Below are mean nearest-neighbour distance and electron affinity for 10 films with (100) faces. These are calculated values, obtained with PBE in VASP 6.6.1.

| crystal | crystal structure | film | mean nearest-neighbour distance (Å) | electron affinity (eV) |
|---|---|---|---|---|
| CdSO4(100) | Pmn2_1 | 6.6 Å | 1.62 | 4.781 |
| Al3Ga2As3P2(100) | Imm2 | 8.0 Å | 2.39 | 4.123 |
| Pb5SeS4(100) | C2/m | 6.2 Å | 2.75 | 3.944 |
| ZnCd2Te3(100) | I-4m2 | 6.9 Å | 2.74 | 3.772 |
| MgZn4Te4Se(100) | Imm2 | 8.7 Å | 2.60 | 3.721 |
| SnPbTeS(100) | Pmmn | 8.7 Å | 2.76 | 3.703 |
| TiBrCl(100) | P4/nmm | 9.2 Å | 2.62 | 3.364 |
| Ta2Nb3N5(100) | C2 | 5.2 Å | 2.08 | 3.211 |
| LiBeAs(100) | P4/nmm | 7.5 Å | 2.35 | 2.823 |
| SrHfO3(100) | I4/mcm | 8.7 Å | 2.12 | 2.323 |

No clear link between the mean nearest-neighbour distance and the electron affinity is seen here. Al3Ga2As3P2(100) and LiBeAs(100) have nearly the same mean nearest-neighbour distance, 2.39 Å and 2.35 Å. Their electron affinities differ clearly: 4.123 eV against 2.823 eV. The mean electron affinity is 4.143 eV for crystals that contain sulfur, of which there are 3. For the rest it is 3.334 eV.